Scope: 9 crystals that contain copper. Quantities: elastic constant C13 and Young's modulus. All were calculated with PET-MAD-S 1.6 in UPET 0.3.1.

| crystal | C13 (GPa) | Young's modulus (GPa) |
|---|---|---|
| TaNbCu6Te8 (P-42m) | 19.4 | 48.50 |
| Al2CuSiN4 (P-6m2) | 101.3 | 232.06 |
| HfZnCu2Se4 (I-42m) | 57.3 | 41.55 |
| MgCu2GeTe4 (I-4) | 41.1 | 50.23 |
| CuSbN2 (I-42d) | 121.4 | 118.45 |
| Zn2AlCuS4 (I-42m) | 63.9 | 85.93 |
| YHfCu2Si4 (P4mm) | 81.2 | 182.51 |
| AlCu2Ag (R-3m) | 62.1 | 92.05 |
| MgCu4S5 (I-4) | 76.7 | 47.37 |

The elastic constant C13 ranges from 19.4 GPa for TaNbCu6Te8 to 121.4 GPa for CuSbN2. Crystals with a higher Young's modulus mostly have a higher elastic constant C13 as well. TaNbCu6Te8 and HfZnCu2Se4 go against this. TaNbCu6Te8 has the higher Young's modulus (48.50 GPa against 41.55 GPa), yet its elastic constant C13 is lower: 19.4 GPa against 57.3 GPa.